Crystals that contain scandium: minimum direct gap and effective electron mass

The minimum direct gap and effective electron mass given here for 10 crystals that contain scandium are computed values. They come from PBEsol calculations carried out with FLEUR. The crystal structures were relaxed beforehand with r2SCAN. The mean atomic mass is derived from the formula of each crystal. It is not an output of the calculations.

```
crystal,minimum direct gap (eV),electron mass (mₑ),mean atomic mass (u)
ScAgS2 (P3m1),1.80,0.876,54
LiScO2 (P6_3/mmc),3.75,0.561,21
Lu2ScAlO6 (C2/m),3.82,0.540,52
Sc3AlN4 (P-43m),2.36,0.462,27
Sc2Al3InN6 (P-3m1),1.86,0.461,31
Y3Sc2InN6 (P-3m1),1.02,0.325,46
Y2ScInN4 (I-4m2),0.76,0.298,49
Lu2ScInN4 (I-4m2),0.59,0.256,71
ScInN2 (I4_1/amd),1.66,0.198,47
ScIn2N3 (Immm),1.23,0.127,53
```

There is a tendency for minimum direct gap and effective electron mass to move in the same direction. Crystals with a larger minimum direct gap mostly show a larger effective electron mass. Compare Lu2ScAlO6 with ScAgS2. The minimum direct gap is 3.82 eV for Lu2ScAlO6 and 1.80 eV for ScAgS2. The effective electron mass, however, is 0.540 mₑ for Lu2ScAlO6 and 0.876 mₑ for ScAgS2, so that of Lu2ScAlO6 is smaller. The calculations do not establish that each crystal can be made. Some of the crystals exist only on paper.